## Crystals that contain germanium: volume per atom and density

For 10 crystals that contain germanium, the volume per atom and density were calculated with PBEsol using VASP 6.6.1, and the results are collected in the table below.

| crystal | structure | volume per atom (Å³) | density (g/cm³) |
|---|---|---|---|
| Na5InGe2 | P2_1/m | 27.6 | 2.8 |
| Si4Ge5Pb | R3m | 23.0 | 4.9 |
| GeSb2Se4 | I-4m2 | 25.4 | 5.9 |
| Ge5Pb3 | Pmm2 | 29.1 | 7.0 |
| Zr4Ag4Si3Ge5 | I4mm | 17.2 | 7.5 |
| GaFe6Ge2 | P-62m | 11.9 | 8.5 |
| SmCo2Ge2 | I4/mmm | 15.9 | 8.7 |
| TaSiGe | Fdd2 | 15.1 | 10.3 |
| Hf3Co3SiGe2 | P-6 | 14.4 | 11.3 |
| WMoGe | R3m | 15.6 | 12.5 |

The volume per atom and the density broadly move in opposite directions: entries whose volume per atom is larger mostly have a density that is lower. One departure from the trend involves WMoGe and GaFe6Ge2. The volume per atom is 15.6 Å³ for WMoGe and 11.9 Å³ for GaFe6Ge2, whereas the density is 12.5 g/cm³ and 8.5 g/cm³ respectively, so the density of WMoGe is higher despite its larger volume per atom. WMoGe takes up more volume per atom than GaFe6Ge2, yet its atoms weigh 117.5 u on average against 61.1 u. This heavier mean mass accounts for its greater density. Ge5Pb3 and Si4Ge5Pb also run against the tendency, in that the larger volume per atom belongs to Ge5Pb3 (29.1 Å³, against 23.0 Å³ for Si4Ge5Pb), while the density of Ge5Pb3, 7.0 g/cm³, is higher than the 4.9 g/cm³ found for Si4Ge5Pb. Despite occupying more volume per atom, Ge5Pb3 is denser than Si4Ge5Pb, since its average atomic mass of 123.1 u exceeds the 68.3 u of Si4Ge5Pb by enough to outweigh the difference in volume. The largest volume per atom in the table belongs to Ge5Pb3 (29.1 Å³). The smallest volume per atom belongs to GaFe6Ge2 (11.9 Å³).